The mean nearest-neighbour distance, energy above the bulk and minimum direct gap of single layers from calculation

The following table gives 10 single layers together with their mean nearest-neighbour distance, energy above the bulk and minimum direct gap, as obtained from LDA calculations run in the unnamed code.

| crystal | mean nearest-neighbour distance (Å) | energy above the bulk (J/m²) | minimum direct gap (eV) |
|---|---|---|---|
| Bi2Te2Se | 3.01 | 0.28 | 1.161 |
| BiSbSe3 | 2.82 | 0.29 | 1.015 |
| Sb4Te4SeS | 2.80 | 0.27 | 0.887 |
| Sc3BiTe5Se | 2.78 | 0.27 | 0.618 |
| SnS2 | 2.55 | 0.18 | 1.743 |
| ZnSnSe2 | 2.52 | 0.24 | 1.314 |
| HfS2 | 2.51 | 0.20 | 1.857 |
| GaInSeS | 2.47 | 0.17 | 2.069 |
| Pt3Se4S2 | 2.42 | 0.37 | 1.607 |
| BN | 1.44 | 0.16 | 4.611 |

BN stands out with the largest minimum direct gap in the table (4.611 eV), while the smallest minimum direct gap belongs to Sc3BiTe5Se (0.618 eV). As a rule, though not without exceptions, the crystals whose mean nearest-neighbour distance is larger have a smaller minimum direct gap. Bi2Te2Se and Sc3BiTe5Se are an example that does not fit. Although the mean nearest-neighbour distance of Bi2Te2Se is larger (3.01 Å, versus 2.78 Å for Sc3BiTe5Se), its minimum direct gap is larger (1.161 eV, versus 0.618 eV). HfS2 and Pt3Se4S2 likewise do not follow this pattern. With 2.51 Å, HfS2 has a larger mean nearest-neighbour distance than Pt3Se4S2, which has 2.42 Å, but the minimum direct gap of HfS2 (1.857 eV) is larger than that of Pt3Se4S2 (1.607 eV). If we separate out the 7 crystals that contain selenium, their minimum direct gap averages 1.239 eV, against 2.737 eV for the others.